**Computed Poisson's ratio and lattice parameter a for crystals of space group R32 that contain aluminium**

The table below lists the calculated Poisson's ratio and lattice parameter a of 8 crystals of space group R32 that contain aluminium. All values were obtained with r2SCAN in the unnamed plane-wave code.

```
crystal,Poisson's ratio,a (Å)
AlGaO3,0.277,4.88
AlInO3,0.303,5.18
YAlO3,0.311,5.35
Ta3Al2W3,0.314,7.19
Nb3Al2W3,0.315,7.19
Ti3Al2W3,0.326,7.13
Ti3Al2Mo3,0.334,7.10
Ti3Ta3Al2,0.340,7.25
```

The lattice parameter a ranges from 4.88 Å for AlGaO3 up to 7.25 Å for Ti3Ta3Al2. As a rule, though not without exceptions, a larger lattice parameter a goes along with a higher Poisson's ratio in this set. Compare Ta3Al2W3 with Ti3Al2Mo3. The lattice parameter a is larger for Ta3Al2W3 (7.19 Å against 7.10 Å), but the Poisson's ratio of Ta3Al2W3 is lower (0.314 against 0.334).